With PBE in GPAW, the ionisation energy, electron affinity and band gap were calculated for 14 films that contain bromine. The results are listed in the table. Relaxation of the structures was done beforehand, with PBEsol.

```
crystal            crystal structure                    film  ionisation energy (eV)  electron affinity (eV)  band gap (eV)
Li2BrCl(11-20)                  P3m1                   8.0 Å                    7.23                     1.9          5.367
Na5Br2Cl3(100)                  C2/m                   9.1 Å                    6.41                     2.1          4.342
CsBrF6(11-20)                    R-3                   4.0 Å                    8.09                     4.4          3.728
NaBr(110)                  rock salt                   8.4 Å                    6.03                     2.3          3.723
KTlBr2(11-20)                  P-3m1                   4.5 Å                    5.43                     2.0          3.401
CdBiBrO2(010)                 P2_1/m                   4.2 Å                    6.56                     3.5          3.072
LiCuBr2(100)                  Pmn2_1                   4.0 Å                    5.29                     2.7          2.552
LiAg2BrCl2(11-20)               P3m1                   7.7 Å                    6.16                     3.9          2.211
Ag2IBr(11-20)                    R3m                   6.7 Å                    5.71                     3.8          1.952
RbTiPBr2(11-20)                P-6m2                   6.3 Å                    4.40                     3.0          1.383
Ag2BrCl(11-20)                  R-3m                   7.9 Å                    5.60                     4.6          1.045
Cu2BrCl(010)                  Pmc2_1                  19.9 Å                    5.00                     4.1          0.868
SrCaPBr(110)                       –  9 Å, Ca at the surface                    3.29                     2.7          0.626
LiCrPBr(11-20)                  P3m1                   7.0 Å                    4.60                     4.4          0.236
```

At the top of the range in band gap stands Li2BrCl(11-20), with 5.367 eV. At the bottom stands LiCrPBr(11-20), with 0.236 eV. In most cases, a higher ionisation energy goes with a larger band gap. Exceptions may occur. LiAg2BrCl2(11-20) is an exception. Its ionisation energy is higher than that of KTlBr2(11-20) (6.16 eV against 5.43 eV). Yet its band gap, 2.211 eV, is smaller than that of KTlBr2(11-20), 3.401 eV. CdBiBrO2(010) and NaBr(110) form a further exception. Ionisation energy: 6.56 eV for CdBiBrO2(010), 6.03 eV for NaBr(110). So the higher ionisation energy belongs to CdBiBrO2(010). Band gap: 3.072 eV for CdBiBrO2(010), 3.723 eV for NaBr(110). Against the tendency, the band gap of CdBiBrO2(010) is smaller. Of these crystals, 3 contain phosphorus. Their mean band gap is 0.748 eV. For the others, it is 2.933 eV.